## Table of volume per atom and density for crystals of space group P4/mmm that contain fluorine

For 8 crystals of space group P4/mmm that contain fluorine, I calculated the volume per atom and density with PBE in VASP 6.6.1, and the results are in the table below. Unlike the other columns, the mean atomic mass is simply worked out from the formula.

| crystal | volume per atom (Å³) | density (g/cm³) | mean atomic mass (u) |
|---|---|---|---|
| EuZrF4 | 14.67 | 6.02 | 53 |
| LaHfF5 | 12.87 | 7.60 | 59 |
| ZrIn2F6 | 18.76 | 4.28 | 48 |
| WCl2F2 | 16.26 | 5.98 | 59 |
| Ta2F | 17.72 | 11.90 | 127 |
| Pb4F | 29.19 | 9.65 | 170 |
| Na2BrF | 21.54 | 2.79 | 36 |
| TlMo4F | 18.64 | 9.02 | 101 |

Looking at density, Ta2F comes out highest at 11.90 g/cm³ and Na2BrF lowest at 2.79 g/cm³. Where the mean atomic mass is higher, the density tends to be higher too. WCl2F2 doesn't follow this. Its mean atomic mass is higher than that of EuZrF4 (59 u against 53 u), yet its density, 5.98 g/cm³, is lower than the 6.02 g/cm³ of EuZrF4. The relation behind all this is simple: density equals mean atomic mass divided by volume per atom, and with u and Å³ the result times 1.6605 is in g/cm³.